Crystals of space group Cm that contain copper: transverse speed of sound and shear modulus

We worked through 9 crystals of space group Cm that contain copper in MACE, computing the transverse speed of sound and shear modulus of each with MACE-MPA-0, and the results went into the table below.

| crystal | transverse speed of sound (km/s) | shear modulus (GPa) |
|---|---|---|
| CoNiCu | 2.79 | 69.4 |
| Al3In2CuO8 | 3.38 | 59.7 |
| Co3NiCu2 | 3.10 | 85.6 |
| CdCu2SiTe3Se | 1.86 | 19.0 |
| Ni5Cu | 2.93 | 76.9 |
| Co2NiCu | 3.17 | 89.7 |
| MgZn2CuO4 | 2.62 | 32.9 |
| Mg2ZnCdCu2O6 | 2.32 | 26.1 |
| GaCd2CuSe4 | 1.70 | 15.3 |

There was a rough trend: a higher shear modulus tended to come with a higher transverse speed of sound. An exception we marked was Co3NiCu2. Its shear modulus of 85.6 GPa was higher than the 59.7 GPa of Al3In2CuO8, but its transverse speed of sound of 3.10 km/s came out lower than the 3.38 km/s of Al3In2CuO8. Of all the crystals, Co2NiCu had the highest shear modulus, 89.7 GPa, and GaCd2CuSe4 had the lowest shear modulus, 15.3 GPa. Whether each of these crystals can be made was not something these calculations could answer, and some of them exist only on paper.